**Crystals of three elements: elastic constant C13, elastic constant C12 and formation energy**

The rows hold 15 crystals of three elements. Their elastic constant C13, elastic constant C12 and formation energy are calculated values, obtained with PET-OMAD-S in UPET. Mean atomic masses follow from the formulas. They are not results of the calculations.

| crystal | structure | mean atomic mass (u) | C13 (GPa) | C12 (GPa) | formation energy (eV/atom) |
|---|---|---|---|---|---|
| MgTlCl3 | P6_3/mmc | 67 | 7.31 | 16.2 | −1.531 |
| Cu2HgBr4 | I-42m | 92 | 13.77 | 18.1 | −0.438 |
| SrSi2Sn2 | P-3m1 | 76 | 24.24 | 44.3 | −0.160 |
| HgZnTe2 | P6_3mc | 130 | 30.45 | 35.8 | −0.249 |
| Y2CdS4 | I-42d | 60 | 33.94 | 8.5 | −1.667 |
| BaSrBi6 | P4/mmm | 185 | 36.99 | 38.0 | −0.521 |
| LiZn2Al2 | P4/nmm | 38 | 38.56 | 69.4 | 0.004 |
| Pb4CCl4 | I4/mmm | 109 | 41.29 | 44.4 | −0.257 |
| Al2SbP | R-3m | 52 | 57.64 | 54.6 | −0.171 |
| CuBTe2 | I-42d | 82 | 60.59 | 58.6 | 0.163 |
| Y4HfN5 | I4/m | 60 | 98.88 | 106.3 | −1.923 |
| LaZnPt2 | P4/mmm | 149 | 107.22 | 117.5 | −0.731 |
| Zr2HfN3 | I4/mmm | 67 | 108.93 | 221.1 | −1.966 |
| MoSiN2 | P4/mmm | 38 | 156.44 | 270.9 | −0.024 |
| TiNb2Ru3 | P4/mmm | 89 | 201.71 | 152.1 | −0.369 |

Sort the rows by elastic constant C12, and the elastic constant C13 mostly rises along with it. Cu2HgBr4 and Y2CdS4 go against this. Cu2HgBr4 has the higher elastic constant C12 (18.1 GPa against 8.5 GPa) but the lower elastic constant C13 (13.77 GPa against 33.94 GPa). LiZn2Al2 and Al2SbP are another exception. LiZn2Al2 has the higher elastic constant C12, 69.4 GPa against 54.6 GPa. Yet its elastic constant C13 is lower, 38.56 GPa against 57.64 GPa. MoSiN2 has the highest elastic constant C12 in the table, 270.9 GPa. Y2CdS4 has the lowest elastic constant C12, 8.5 GPa. The 3 crystals that contain nitrogen have a mean elastic constant C12 of 199.4 GPa. The others average 54.8 GPa.